The following data cover 12 point defects in crystals that contain selenium. Their maximum atomic spin moment and gap between filled and empty levels were calculated with HSE06, using VASP. The structures used had previously been relaxed with r2SCAN+rVV10.

```
crystal	crystal structure	defect	max. spin moment of an atom (μB)	gap between filled and empty levels (eV)
HfSe2	CdI2 type	Mo-doped, cell of 27 atoms	2.064	0.0
WMo2Te4Se2	P-6m2	H interstitial, cell of 37 atoms	0.533	0.0
MoSe2	P6_3/mmc	Co-doped, cell of 24 atoms	1.903	0.2
SnSe2	CdI2 type	Cu-doped, cell of 27 atoms	0.280	0.0
GeBi4Se7	P-3m1	Sn-doped, cell of 36 atoms	0.213	0.3
BiSb3Se6	R3m	Si-doped, cell of 30 atoms	0.216	0.3
InSe	P6_3/mmc	B-doped, cell of 32 atoms	0.241	0.0
Mo2TeSe2S	P3m1	25% Cl	0.869	0.0
ZrSe2	CdI2 type	Ru-doped, cell of 27 atoms	1.563	0.4
WSe2	P6_3/mmc	Fe-doped, cell of 24 atoms	3.096	0.1
Mo2Te3Se	P3m1	Te vacancy (site 3 of 3), cell of 23 atoms	0.039	0.3
WMo3Se8	Pmm2	Mo-on-Se antisite (site 4 of 4), cell of 24 atoms	2.246	0.9
```

Judged from this table, gap between filled and empty levels and maximum atomic spin moment are not related in any obvious manner. The largest maximum atomic spin moment in the table belongs to Fe-doped WSe2, at 3.096 μB, and the smallest to the Te vacancy in Mo2Te3Se, at 0.039 μB.